We calculated the surface energy and mean nearest-neighbour distance of 9 films that contain tin with r2SCAN as implemented in the unnamed code, and the table that follows reports the values obtained.

| crystal | crystal structure | film | surface energy (J/m²) | mean nearest-neighbour distance (Å) |
|---|---|---|---|---|
| CdSn4Se5(100) | I4/m | 18.6 Å | 0.24 | 2.738 |
| Ni3Sn3Bi(010) | Cm | 6.1 Å | 1.01 | 2.556 |
| Au9HgSn2(100) | C2 | 13.1 Å | 0.51 | 2.799 |
| SnPbSe2(11-20) | R-3m | 17.3 Å | 0.25 | 2.815 |
| SnO2(0001) | P3_221 | 8.4 Å | 0.59 | 1.948 |
| NiPdSn4(101) | P4/mmm | 3.7 Å | 0.66 | 2.662 |
| RuSn2(100) | I4/mcm | 6.4 Å | 0.93 | 2.646 |
| Mg2PtSn(0001) | P6_3/mmc | 16.9 Å | 0.94 | 2.715 |
| AuPtSn8(010) | C222 | 17.6 Å | 0.43 | 2.788 |

Crystals with a higher surface energy tend to have a smaller mean nearest-neighbour distance, although the trend is not strict. Not all crystals follow the trend, as Mg2PtSn(0001) and SnO2(0001) show. The surface energy is higher for Mg2PtSn(0001) (0.94 J/m² versus 0.59 J/m²), but the mean nearest-neighbour distance of Mg2PtSn(0001), 2.715 Å, is larger than that of SnO2(0001), 1.948 Å. A second departure from this tendency appears for Au9HgSn2(100) and CdSn4Se5(100): although Au9HgSn2(100) has the higher surface energy (0.51 J/m² against 0.24 J/m²), its mean nearest-neighbour distance of 2.799 Å is larger than the 2.738 Å found for CdSn4Se5(100). The calculated mean nearest-neighbour distance reaches its largest value for SnPbSe2(11-20), namely 2.815 Å, and its smallest for SnO2(0001), namely 1.948 Å.